### Calculated outward shift of the neighbours and maximum gap near the Fermi level of point defects in crystals that contain gallium

Listed below are the outward shift of the neighbours and maximum gap near the Fermi level of 8 point defects in crystals that contain gallium. All values were calculated with PBEsol in Quantum ESPRESSO 7.5.

<table>
<tr><th>crystal</th><th>crystal structure</th><th>defect</th><th>mean outward shift of neighbours (Å)</th><th>max. gap near the Fermi level (eV)</th></tr>
<tr><td>GaB5As6</td><td>Pmm2</td><td>B-on-As antisite (site 3 of 4), cell of 24 atoms</td><td>-0.246</td><td>0.20</td></tr>
<tr><td>Sc5GaN6</td><td>P-6m2</td><td>N vacancy (site 4 of 4), cell of 35 atoms</td><td>0.069</td><td>0.31</td></tr>
<tr><td>AlGaIn2O6</td><td>R3</td><td>O vacancy (next to 1 Al and 1 Ga), cell of 39 atoms</td><td>0.118</td><td>1.38</td></tr>
<tr><td>InGaZnO4</td><td>R3m</td><td>Zn vacancy, cell of 27 atoms</td><td>0.154</td><td>1.39</td></tr>
<tr><td>SrLaGaO4</td><td>I4mm</td><td>O vacancy (next to 2 Ga), cell of 34 atoms</td><td>-0.220</td><td>1.58</td></tr>
<tr><td>Y2VGaO7</td><td>Cm</td><td>Y vacancy, cell of 32 atoms</td><td>0.303</td><td>1.97</td></tr>
<tr><td>AlGa2InO6</td><td>R3</td><td>Ga-on-In antisite, cell of 40 atoms</td><td>-0.112</td><td>2.63</td></tr>
<tr><td>Al2Ga2GeO8</td><td>Cm</td><td>O vacancy (site 4 of 8), cell of 25 atoms</td><td>-0.069</td><td>2.87</td></tr>
</table>

In the table, the largest outward shift of the neighbours belongs to the Y vacancy in Y2VGaO7 (0.303 Å) and the smallest outward shift of the neighbours to the B-on-As antisite in GaB5As6 (-0.246 Å). The maximum gap near the Fermi level and the outward shift of the neighbours show no clear relation in this table.